**Table of maximum gap near the Fermi level and distance to the site's neighbours for point defects in crystals that contain arsenic**

The table below lists the maximum gap near the Fermi level and distance to the site's neighbours of 7 point defects in crystals that contain arsenic, all of which I calculated with r2SCAN in VASP 6.6.1.

```
crystal  crystal structure                      defect  max. gap near the Fermi level (eV)  mean distance to neighbours (Å)
AlAs              wurtzite                    12.5% Ge                               0.561                            2.530
Ga2AsP                  Cm                       25% S                               1.067                            2.455
B6AsP5                  Cm   C-doped, cell of 36 atoms                               1.290                            1.712
B6As                  R-3m  Si-doped, cell of 28 atoms                               2.211                            2.037
CaAs2O6              P-31m  Sn-doped, cell of 27 atoms                               4.058                            2.050
As2Se3                   –               25% Si, sheet                               0.457                            2.532
LiAsF6                 R-3  Sn-doped, cell of 32 atoms                               6.365                            1.972
```

- I found the largest maximum gap near the Fermi level for Sn-doped LiAsF6, at 6.365 eV, while the smallest belongs to As2Se3 with 25% Si, at 0.457 eV.
- The distance to the site's neighbours and the maximum gap near the Fermi level mostly move in opposite directions: when the distance to the site's neighbours is larger, the maximum gap near the Fermi level is usually smaller.
- I noticed at least one case that does not fit. With 2.050 Å, the distance to the site's neighbours of Sn-doped CaAs2O6 is larger than the 1.712 Å of C-doped B6AsP5, but the maximum gap near the Fermi level of Sn-doped CaAs2O6 is larger, at 4.058 eV against 1.290 eV.